### Effective hole mass, mean nearest-neighbour distance and effective electron mass across crystals of space group P4/mmm that contain fluorine

The table below lists effective hole mass, mean nearest-neighbour distance and effective electron mass for 10 crystals of space group P4/mmm that contain fluorine. All values are calculated, using PBEsol in GPAW.

| crystal | hole mass (mₑ) | mean nearest-neighbour distance (Å) | electron mass (mₑ) |
|---|---|---|---|
| Cs2SnPbF6 | 0.3 | 2.554 | 0.37 |
| Tl2BrF | 0.3 | 3.101 | 0.40 |
| SnPb3F12 | 0.8 | 2.073 | 0.41 |
| Rb2SnPbF6 | 0.3 | 2.532 | 0.41 |
| CsRbPb2F6 | 0.3 | 2.568 | 0.44 |
| Rb2CdPbF6 | 0.4 | 2.420 | 0.55 |
| Al2InF9 | 2.8 | 1.868 | 0.64 |
| Al2GaF9 | 2.6 | 1.833 | 0.65 |
| ScH2F | 0.6 | 1.952 | 0.94 |
| ScAl2F9 | 2.7 | 1.853 | 1.27 |

For mean nearest-neighbour distance, Tl2BrF is at the top with 3.101 Å. Al2GaF9 is at the bottom with 1.833 Å. Mean nearest-neighbour distance and effective hole mass tend to go opposite ways. Where the mean nearest-neighbour distance is larger, the effective hole mass is usually smaller. Al2GaF9 and Al2InF9 are a counterexample. With 1.868 Å against 1.833 Å, Al2InF9 has the larger mean nearest-neighbour distance. But its effective hole mass is larger: 2.8 mₑ, against 2.6 mₑ for Al2GaF9.